Computed Poisson's ratio and bulk modulus in crystals that contain bismuth

We calculated the Poisson's ratio and bulk modulus of 11 crystals that contain bismuth with SevenNet-0 in SevenNet and give the results in the table. Mean atomic masses are given for comparison. They follow from the formula and are not an output of the calculations.

| crystal | structure | Poisson's ratio | bulk modulus (GPa) | mean atomic mass (u) |
|---|---|---|---|---|
| ZnCdSi2Bi4 | I-4 | 0.420 | 34.9 | 133.73 |
| AlIn3Bi2P2 | P1 | 0.364 | 40.2 | 106.42 |
| Mg3Bi2 | P-3m1 | 0.349 | 28.6 | 98.17 |
| YBiO3 | P3m1 | 0.360 | 108.8 | 69.18 |
| Sn4BiSb3O14 | R-3m | 0.319 | 158.4 | 57.87 |
| LiSn2BiO6 | R3 | 0.284 | 104.5 | 54.93 |
| Li2Pd4BiAsO8 | P4mm | 0.339 | 55.9 | 53.22 |
| ScFeBiSbO6 | R3 | 0.253 | 51.9 | 52.75 |
| Rb2Al2BiSbO7 | P3m1 | 0.319 | 39.3 | 51.36 |
| LaAl2BiO6 | P-3m1 | 0.418 | 155.9 | 49.78 |
| Li2Cu4BiAsO8 | P4mm | 0.364 | 56.6 | 42.50 |

No crystal here has a Poisson's ratio above that of ZnCdSi2Bi4, which is 0.420, and none has one below that of ScFeBiSbO6, which is 0.253. In this table the mean atomic mass and the Poisson's ratio show no clear relation. With a mean atomic mass of 53.22 u for Li2Pd4BiAsO8 and 52.75 u for ScFeBiSbO6, the two are close in mean atomic mass. Their Poisson's ratios, 0.339 and 0.253, are not.